Here we look at 10 crystals of space group P-6m2 that contain sulfur. For each one, the lattice parameter a and density were computed with PBE+D3(BJ), using GPAW, and the results are collected in the table.

| crystal | a (Å) | density (g/cm³) |
|---|---|---|
| ZrVS4 | 3.36 | 3.936 |
| NbGaS4 | 3.38 | 4.402 |
| Ti3ReS8 | 3.28 | 4.526 |
| VBiS4 | 3.42 | 5.364 |
| TaMo3S8 | 3.19 | 5.694 |
| GaTlS2 | 3.78 | 5.722 |
| W3MoS8 | 3.15 | 7.204 |
| TaReS4 | 3.26 | 7.678 |
| HfWTeS3 | 3.31 | 7.977 |
| PtTeS | 3.59 | 9.592 |

If you look for a link between lattice parameter a and density here, you will not find a clear one.